**Comparing crystals of space group Cmcm by band gap, density and formation energy**

Using WC in SIESTA, we calculated the band gap, density and formation energy of 12 crystals of space group Cmcm, and the results are collected in the table below. The mean atomic mass is given by the formula of each crystal, not by the calculations.

```
crystal  mean atomic mass (u)  band gap (eV)  density (g/cm³)  formation energy (eV/atom)
SrZnO2                   46.2           2.16            5.620                       -2.29
BaZnO2                   58.7           2.29            6.375                       -2.23
CaCuSO                   37.9           0.00            4.238                       -1.51
CaCuSeO                  49.6           0.00            5.151                       -1.44
Ca3VN3                   30.5           0.56            3.256                       -1.43
Ca2AuN                   72.8           0.00            6.323                       -1.00
Ca2InN                   52.2           0.00            4.045                       -0.96
TlPbI3                  158.5           1.93            6.564                       -0.86
TlCdI3                  139.5           1.96            6.505                       -0.81
CaSn                     79.4           0.00            4.460                       -0.74
Pd2Pt                   136.0           0.00           15.332                       -0.02
VPb3N3                  102.1           0.00            9.245                        0.00
```

A higher mean atomic mass tends to go with a higher density in this table. One pair that breaks the pattern is Ca2InN and SrZnO2. Although Ca2InN has a higher mean atomic mass (52.2 u, compared with 46.2 u for SrZnO2), its density is lower (4.045 g/cm³, compared with 5.620 g/cm³). One might expect the crystal with heavier atoms to be denser, but Ca2InN is less dense than SrZnO2. Its atoms occupy 21.45 Å³ each, against 13.66 Å³, and since density is mass per volume, that difference decides the matter. TlPbI3 and Pd2Pt break the pattern too: TlPbI3 has the higher mean atomic mass (158.5 u against 136.0 u), yet its density, at 6.564 g/cm³, is lower than that of Pd2Pt (15.332 g/cm³). Although its atoms are heavier, TlPbI3 is less dense than Pd2Pt. This comes down entirely to space: each atom in TlPbI3 occupies 40.09 Å³, compared with 14.73 Å³ in Pd2Pt. A mean density of 4.579 g/cm³ for the 6 crystals that contain calcium compares with 8.274 g/cm³ for all the others.

As a rule, WC gives band gaps that are smaller than the measured ones.